### Table of lattice parameter a, transverse speed of sound and longitudinal speed of sound for crystals of the Cu3Au type

Listed here are the lattice parameter a, transverse speed of sound and longitudinal speed of sound of 12 crystals of the Cu3Au type. All values were obtained from PBEsol calculations run in Quantum ESPRESSO 7.5.

| crystal | a (Å) | transverse speed of sound (km/s) | longitudinal speed of sound (km/s) |
|---|---|---|---|
| MgAu3 | 4.0728 | 1.405 | 3.409 |
| Ag3Au | 4.0558 | 1.672 | 3.756 |
| TaCd3 | 4.2183 | 2.217 | 4.132 |
| Cd3Mo | 4.1668 | 2.305 | 4.431 |
| AgIr3 | 3.8798 | 2.469 | 4.854 |
| HfIr3 | 3.9211 | 2.857 | 5.069 |
| NiMo3 | 3.8259 | 2.903 | 6.074 |
| PdRh3 | 3.8078 | 3.215 | 5.961 |
| NbIr3 | 3.8798 | 3.409 | 5.808 |
| FeNi3 | 3.4878 | 3.489 | 6.417 |
| Rh3Ir | 3.7936 | 3.553 | 6.157 |
| TiNi3 | 3.5589 | 3.628 | 6.610 |

The largest lattice parameter a in the table is found for TaCd3 (4.2183 Å), and the smallest lattice parameter a for FeNi3 (3.4878 Å). Lattice parameter a and longitudinal speed of sound run roughly against each other: the crystals with a larger lattice parameter a mostly have a lower longitudinal speed of sound. Exceptions exist, such as TaCd3 compared with MgAu3. The lattice parameter a of TaCd3 (4.2183 Å) is larger than that of MgAu3 (4.0728 Å), but its longitudinal speed of sound (4.132 km/s) is higher than 3.409 km/s. A mean lattice parameter a of 3.6242 Å is obtained for the 3 crystals that contain nickel, compared with 3.9773 Å for the others.